For 7 crystals of four elements, the band gap and effective electron mass were calculated with revPBE+D3(BJ) using Quantum ESPRESSO 7.5, and the results are given below. All structures used here had first been relaxed with PBE. The column for mean atomic mass follows from the formula of each crystal and does not depend on the calculations.

```
crystal,mean atomic mass (u),band gap (eV),electron mass (mₑ)
KNaZn2F6 (Fm-3m),30.68,3.7,0.461
NaPSeS (R3m),41.25,0.7,0.187
AlInCdO4 (R3m),45.46,1.0,0.223
MgIn4CdO8 (F-43m),51.71,1.5,0.208
NaAsSeS (R3m),52.24,1.0,0.184
Zn4CdSe4S (R3m),72.19,0.8,0.101
NaBiSeS (R3m),85.75,1.4,0.209
```

The effective electron mass and the band gap tend to rise together: a larger effective electron mass usually goes with a larger band gap. AlInCdO4 and MgIn4CdO8 break the pattern. The effective electron mass is 0.223 mₑ for AlInCdO4 and 0.208 mₑ for MgIn4CdO8, yet the band gap of AlInCdO4, 1.0 eV, is smaller than the 1.5 eV of MgIn4CdO8. For the 4 crystals that contain sulfur, the mean effective electron mass comes to 0.170 mₑ. The remaining crystals have a mean of 0.297 mₑ.